# Calculated minimum direct gap and electron affinity for single layers that contain oxygen

The values of minimum direct gap and electron affinity shown here for 8 single layers that contain oxygen come from PBE calculations carried out in the unnamed code.

| crystal | minimum direct gap (eV) | electron affinity (eV) |
|---|---|---|
| Bi2Se2O | 1.11 | 4.265 |
| ZnPb2O3 | 1.94 | 2.179 |
| Au2SO4 | 2.15 | 4.188 |
| ZnGe2O3 | 2.09 | 2.829 |
| MgSn2O3 | 2.25 | 2.605 |
| Bi4Te3O3 | 0.57 | 4.651 |
| Bi2S2O | 1.01 | 4.165 |
| Bi2Te2O | 0.80 | 4.514 |

Bi4Te3O3 has the largest electron affinity in the table, at 4.651 eV, while ZnPb2O3 has the smallest electron affinity, at 2.179 eV. A larger minimum direct gap tends to go with a smaller electron affinity, although not in every case.

This does not hold for Au2SO4 and ZnPb2O3. The minimum direct gap of Au2SO4 is larger (2.15 eV against 1.94 eV), but its electron affinity of 4.188 eV is larger than the 2.179 eV of ZnPb2O3. Of the crystals in the table, 4 contain bismuth. Their mean electron affinity is 4.399 eV, while that of the others is 2.950 eV.